## Mean nearest-neighbour distance, maximum zone-centre phonon frequency without LO shift and minimum optical phonon frequency of crystals that contain carbon

The table lists mean nearest-neighbour distance, maximum zone-centre phonon frequency without LO shift and minimum optical phonon frequency for 9 crystals that contain carbon. All values were calculated at the PBE level with the unnamed code.

```
crystal   structure  mean nearest-neighbour distance (Å)  max. phonon at Γ, no LO shift (cm⁻¹)  min. optical phonon at Γ (cm⁻¹)
Ge2BC2       I4/mmm                                1.662                                  1533                             -302
BC2N         P222_1                                1.555                                  1224                              688
Ta3Mo2C5       Immm                                2.211                                   672                               93
Si10GeC          Cm                                2.178                                   664                              105
Zr3Ta2C5       R-3m                                2.284                                   655                               82
Hf5C2N3        R-3m                                2.281                                   617                               75
HfNbAlC       P-3m1                                2.393                                   611                               67
ZrZnAgC2      I-4m2                                2.130                                   605                               31
Ti2SnC     P6_3/mmc                                2.350                                   603                               67
```

A larger mean nearest-neighbour distance mostly goes with a lower maximum zone-centre phonon frequency without LO shift here. An example against the trend: Zr3Ta2C5 has a mean nearest-neighbour distance of 2.284 Å, ZrZnAgC2 one of 2.130 Å. The maximum zone-centre phonon frequency without LO shift of Zr3Ta2C5 is 655 cm⁻¹, which is higher than 605 cm⁻¹ for ZrZnAgC2. Of all entries, HfNbAlC has the largest mean nearest-neighbour distance, 2.393 Å. BC2N has the smallest one, 1.555 Å. A negative frequency in the table below is an imaginary one. Its presence tells us the structure cannot stay in this form.